### Maximum atomic spin moments of crystals that contain phosphorus

Calculations with LDA in SIESTA give the maximum atomic spin moments of the 18 crystals that contain phosphorus shown in the table. The calculations use structures relaxed earlier with rev-vdW-DF2. The mean atomic mass follows directly from the composition and is not a result of the calculations.

| crystal | structure | mean atomic mass (u) | max. spin moment of an atom (μB) |
|---|---|---|---|
| Mn2PI | P3m1 | 66.9 | 4.415 |
| MnGeP2Se6 | C2 | 66.3 | 4.232 |
| MnPSe3 | R-3 | 64.6 | 4.201 |
| MnBi2P2I2 | R-3m | 112.7 | 4.092 |
| MnBePCl | Cm | 32.6 | 4.060 |
| CrPI | P-6m2 | 70.0 | 3.709 |
| Mn2PBr | P3m1 | 55.2 | 3.583 |
| Mn2P2CO2 | C2/m | 30.8 | 3.115 |
| FePS3 | C2/m | 36.6 | 3.054 |
| FeCoP2S6 | C2 | 36.9 | 3.044 |
| CrPS4 | C2/m | 35.2 | 2.894 |
| Fe2PBr | P4mm | 55.6 | 2.149 |
| InFePBr | P4mm | 70.4 | 2.113 |
| Fe2PBr | P3m1 | 55.6 | 2.060 |
| MoPI | P-6m2 | 84.6 | 1.534 |
| NiPO3 | C2/m | 27.5 | 1.506 |
| Co2PBr | P3m1 | 57.2 | 1.396 |
| NiPS3 | C2/m | 37.2 | 0.906 |

NiPS3 has the smallest maximum atomic spin moment (0.906 μB), and Mn2PI the largest (4.415 μB). Across the table, maximum atomic spin moment does not follow mean atomic mass in any evident way. The mean atomic mass of Mn2PBr (55.2 u) is close to that of Fe2PBr (P3m1) (55.6 u), while the maximum atomic spin moment is 3.583 μB and 2.060 μB respectively. The mean maximum atomic spin moment is 3.957 μB for the 7 crystals that contain manganese and 2.215 μB for the remainder.